Substitution energy and density of states near the Fermi level of gold-doped crystals

The following table contains calculated values of the substitution energy and density of states near the Fermi level for 10 gold-doped crystals. The calculations were carried out in VASP 6.6.1 with LDA.

```
crystal    crystal structure                                                               defect  substitution energy (eV)  DOS within 0.4 eV of the Fermi level (states/eV per atom)
Ti2Ag                 I4/mmm                                           Au-doped, cell of 27 atoms                    -0.887                                                       0.80
LiAg7                  Fm-3m                                           Au-doped, cell of 32 atoms                    -0.189                                                       0.28
NiSi2               fluorite                                           Au-doped, cell of 24 atoms                     2.533                                                       0.32
TiNbCo4                F-43m                                           Au-doped, cell of 24 atoms                     1.060                                                       1.34
Al2Cu                 I4/mcm                                           Au-doped, cell of 24 atoms                    -0.209                                                       0.34
Ni                       fcc                                           Au-doped, cell of 27 atoms                     0.672                                                       1.55
AlCu                    C2/m                                           Au-doped, cell of 30 atoms                    -0.120                                                       0.18
CoNiCu2                 P4mm  Au-doped, −3.6% biaxial strain in the (001) plane, cell of 36 atoms                     0.541                                                       0.86
PtSn2               fluorite                                           Au-doped, cell of 24 atoms                     1.118                                                       0.38
Al6CuIrMo               I4mm                                           Au-doped, cell of 36 atoms                    -0.814                                                       0.45
```

No consistent connection is found between the substitution energy and the density of states near the Fermi level of the crystals listed. For the defect energies, neutral defects were assumed, and atoms were taken as exchanged with the pure elements.